# A data brief on films with (001) faces: work function and surface energy

We calculated the work function and surface energy of 8 films with (001) faces with PBE, using GPAW. The results are summarized in the table.

\begin{tabular}{lrrrr}
\hline
crystal & crystal structure & film & work function (eV) & surface energy (J/m²) \\
\hline
Zr2HfN3(001) & I4/mmm & 20.6 Å & 2.120 & 1.44 \\
In(001) & I4/mmm & 4.6 Å & 3.887 & 0.45 \\
Al2Ni(001) & Immm & 12.0 Å & 4.107 & 1.56 \\
BaNi2As2(001) & C2/m & 11.9 Å & 4.114 & 0.59 \\
Sn(001) & Cmce & 6.5 Å & 4.132 & 0.27 \\
Ni2CuSn(001) & Cmcm & 8.6 Å & 4.654 & 1.13 \\
CoNiAs2(001) & Pnnm & 5.4 Å & 4.865 & 1.17 \\
CuF2(001) & P2\_1/c & 4.7 Å & 7.427 & 0.57 \\
\hline
\end{tabular}

Knowing the surface energy of a crystal here says little about its work function. Of all entries, Zr2HfN3(001) shows the smallest work function, 2.120 eV, while CuF2(001) shows the largest, 7.427 eV.